## Table of lattice parameter a and phonon-limited resistivity at 300 K for crystals of space group Pm-3n

The following table gives lattice parameter a and phonon-limited resistivity at 300 K for 9 crystals of space group Pm-3n. The values were obtained with PBEsol, as implemented in the unnamed code.

```
crystal  a (Å)  resistivity from phonons at 300 K (μΩ cm)
Ta3Rh    5.110                                         26
Nb3Rh    5.108                                         49
Mo       4.996                                         20
Mo3Ge    4.908                                         15
Ta3Pd    5.135                                        114
Ta3Sb    5.239                                         56
Mo3Sn    5.064                                         17
Ti3Pd    4.995                                         68
Mo3Si    4.860                                         13
```

Among these crystals, the lattice parameter a is largest for Ta3Sb, at 5.239 Å, and smallest for Mo3Si, at 4.860 Å. Crystals with a higher phonon-limited resistivity at 300 K mostly have a larger lattice parameter a as well. Ti3Pd does not follow this tendency: its phonon-limited resistivity at 300 K is higher than that of Ta3Rh (68 μΩ cm compared with 26 μΩ cm), yet its lattice parameter a is smaller (4.995 Å compared with 5.110 Å).